Below are 12 crystals with the rock-salt structure. For each one the table gives the elastic constant C44, lattice parameter a and transverse speed of sound, as calculated with PET-OMAD-S in UPET 0.3.1.

| crystal | C44 (GPa) | a (Å) | transverse speed of sound (km/s) |
|---|---|---|---|
| LiH | 37.83 | 3.9665 | 6.7 |
| NbC | 100.79 | 4.4520 | 4.1 |
| ScS | 33.85 | 5.1449 | 3.9 |
| TaB | 140.17 | 4.5688 | 3.6 |
| NaH | 18.84 | 4.7955 | 3.6 |
| YS | 17.50 | 5.4575 | 2.9 |
| SnP | 30.16 | 5.5107 | 2.7 |
| KF | 13.88 | 5.3091 | 2.6 |
| HfP | 32.05 | 5.1839 | 2.6 |
| SnS | 11.36 | 5.7392 | 2.2 |
| PbO | 30.44 | 5.1837 | 1.9 |
| CsCl | 3.76 | 6.8890 | 1.4 |

On the whole, transverse speed of sound and lattice parameter a pull in opposite directions here: where the transverse speed of sound is higher, the lattice parameter a is usually smaller. Exceptions exist. For SnP, the transverse speed of sound is 2.7 km/s and the lattice parameter a 5.5107 Å, for PbO they are 1.9 km/s and 5.1837 Å, so the transverse speed of sound of SnP is higher while its lattice parameter a is larger. The same happens with YS and HfP: YS has a higher transverse speed of sound than HfP (2.9 km/s vs. 2.6 km/s) but a larger lattice parameter a (5.4575 Å vs. 5.1839 Å).